We calculated the volume per atom and density of 9 crystals that contain antimony with SevenNet-0+D3(BJ), running the calculations in SevenNet. The table gathers the results. Note the difference in origin: the mean atomic mass follows from the formula, not from the calculations.

```
crystal            mean atomic mass (u)  volume per atom (Å³)  density (g/cm³)
Al2SbP (Ima2)                        52                 23.99            3.577
Ga2In2SbAs2P (C2)                    84                 26.10            5.342
GaAlSb2 (Cm)                         85                 29.04            4.864
TaSbBr8 (P2/m)                       94                 31.41            4.980
Sb4Te3Se3 (Cm)                      111                 28.77            6.389
Bi2Sb2Te3S3 (Cm)                    114                 28.09            6.743
BiSbTeSe2 (P2/m)                    123                 28.89            7.084
Bi2Sb2Te3Se3 (Cm)                   128                 29.83            7.132
Bi2Sb2Te5Se (R3m)                   138                 31.53            7.259
```

Scanning the volume per atom column, you will find the largest value for Bi2Sb2Te5Se, at 31.53 Å³, and the smallest for Al2SbP, at 23.99 Å³. Sort the rows by volume per atom and the mean atomic mass mostly climbs along with it, so a larger volume per atom usually means a higher mean atomic mass. GaAlSb2 and Bi2Sb2Te3S3 run against this tendency. GaAlSb2 has the larger volume per atom of the two (29.04 Å³ and 28.09 Å³), while its mean atomic mass is lower (85 u and 114 u). TaSbBr8 and Bi2Sb2Te5Se have nearly the same volume per atom, 31.41 Å³ and 31.53 Å³, but clearly different mean atomic mass: 94 u against 138 u.